Calculated volume per atom and density of crystals of space group P-4m2 that contain antimony

We report calculated volume per atom and density for 9 crystals of space group P-4m2 that contain antimony. Calculations used SCAN in VASP. The mean atomic masses listed are formula-based values, not calculation results.

```
crystal   volume per atom (Å³)  density (g/cm³)  mean atomic mass (u)
GaInSb2                 31.600             5.62                   107
In2SbAs                 31.357             5.64                   107
Zr2GaSb3                22.208             7.69                   103
Zr2AlSb3                22.366             7.11                    96
In2SbP                  29.852             5.32                    96
LiZr2Sb3                22.590             6.80                    92
In2SbN                  23.739             6.39                    91
Sb2AsN                  24.341             5.67                    83
BSbN2                   10.380             6.42                    40
```

The largest volume per atom is found for GaInSb2, the smallest volume per atom for BSbN2. A larger volume per atom is mostly accompanied by a lower density. For Zr2AlSb3 and BSbN2 the trend does not hold: Zr2AlSb3 has the larger volume per atom (22.366 Å³, 10.380 Å³ for BSbN2), and its density of 7.11 g/cm³ is higher than the 6.42 g/cm³ of BSbN2. The higher density of Zr2AlSb3, despite its larger volume per atom, results from its heavier atoms: the mean atomic mass is 96 u for Zr2AlSb3 against 40 u for BSbN2. Since density is mean atomic mass divided by volume per atom, this accounts for the difference. Moving down the group, the volume per atom grows without interruption (In2SbN 23.739 Å³, In2SbP 29.852 Å³, In2SbAs 31.357 Å³). Crystals that contain indium (4 in total) show a mean volume per atom of 29.137 Å³, compared with 20.377 Å³ for the others.